# Crystals that contain yttrium: density and mean nearest-neighbour distance

Here are density and mean nearest-neighbour distance for 11 crystals that contain yttrium. None of these are measured. They were calculated with PET-OMAD-S in UPET 0.3.1. Mean atomic mass comes from the formula alone. No calculation is needed.

```
crystal        structure  density (g/cm³)  mean atomic mass (u)  mean nearest-neighbour distance (Å)
YNiC2               Amm2             6.01                    43                                 1.82
Y2InN3             P-3m1             6.76                    56                                 2.39
YTaGe2O6           Fm-3m             6.07                    51                                 2.17
Y5Ga3           P6_3/mcm             5.37                    82                                 3.00
YGaPb       half-Heusler             7.54                   122                                 2.97
YAuS2               P3m1             6.22                    87                                 2.56
KYZr2O6           P4/mmm             4.99                    41                                 2.19
YPtP        half-Heusler             8.66                   105                                 2.70
Y2CdSe4           spinel             5.14                    87                                 2.70
Y3InN4             Pm-3m             6.50                    55                                 2.41
Y3Al3Ga2N8            Cm             5.70                    37                                 2.13
```

Mean atomic mass and mean nearest-neighbour distance tend to go together. Where the mean atomic mass is higher, the mean nearest-neighbour distance is usually larger too. The tendency does not hold for YPtP and Y5Ga3. The mean atomic mass is 105 u for YPtP and 82 u for Y5Ga3. The mean nearest-neighbour distance is 2.70 Å for YPtP and 3.00 Å for Y5Ga3, so smaller for YPtP. The mean nearest-neighbour distance ranges from 1.82 Å for YNiC2 to 3.00 Å for Y5Ga3.